**Films that contain cadmium: calculated electron affinity, ionisation energy and band gap**

Below are 16 films that contain cadmium. For each one, VASP calculations at the r2SCAN level give the electron affinity, ionisation energy and band gap shown.

```
crystal             crystal structure    film  electron affinity (eV)  ionisation energy (eV)  band gap (eV)
CdSiTeC(11-20)                    R3m   3.9 Å                     3.9                    5.51            1.6
ZnCdSeS(11-20)                    R3m   6.0 Å                     3.8                    6.06            2.2
Cd2SeS(10-10)                  P6_3mc   3.7 Å                     3.8                    5.83            2.1
Cd2Hg2Te3Se(11-20)                R3m   4.6 Å                     3.7                    5.48            1.8
Cd2Ag3BiO6(010)                  C2/m  10.1 Å                     5.0                    5.17            0.2
BeCd4Te3Se2(010)                   Cm   8.7 Å                     3.8                    5.78            2.0
CdSiBi2(110)                    I-42d   4.6 Å                     4.2                    4.75            0.5
MgZn2CdS4(010)                     Cm   3.9 Å                     3.1                    6.58            3.5
CsCd4As3(11-20)                  R-3m  11.2 Å                     3.8                    4.02            0.2
Cd4TeS3(11-20)                   R-3m   3.9 Å                     4.0                    5.44            1.4
CdAg2SiS4(100)                  I-42m  11.0 Å                     4.9                    6.33            1.4
Cd3SeS2(100)                     Imm2   6.3 Å                     4.0                    6.02            2.1
CdHClO(11-20)                  P6_3mc   7.3 Å                     3.8                    7.42            3.6
CdPbSeS(11-20)                   P3m1   4.1 Å                     4.3                    5.41            1.1
Cd3Te2Se(010)                    Imm2  20.2 Å                     4.3                    5.60            1.3
CdZnS2(110)                     I-42d   7.9 Å                     3.8                    6.30            2.5
```

As the band gap rises, the ionisation energy tends to rise too. The tendency breaks for Cd2SeS(10-10) and CdAg2SiS4(100). With 2.1 eV against 1.4 eV, the band gap of Cd2SeS(10-10) is larger, yet its ionisation energy (5.83 eV) is lower than that of CdAg2SiS4(100) (6.33 eV). The trend also fails for Cd2Hg2Te3Se(11-20) and Cd3Te2Se(010). Here Cd2Hg2Te3Se(11-20) reaches a larger band gap than Cd3Te2Se(010) does (1.8 eV and 1.3 eV), while the ionisation energy of Cd2Hg2Te3Se(11-20) is lower than that of Cd3Te2Se(010) (5.48 eV and 5.60 eV). If you average the band gap over the 3 crystals that contain zinc, you get 2.7 eV. For the remaining crystals you get 1.5 eV.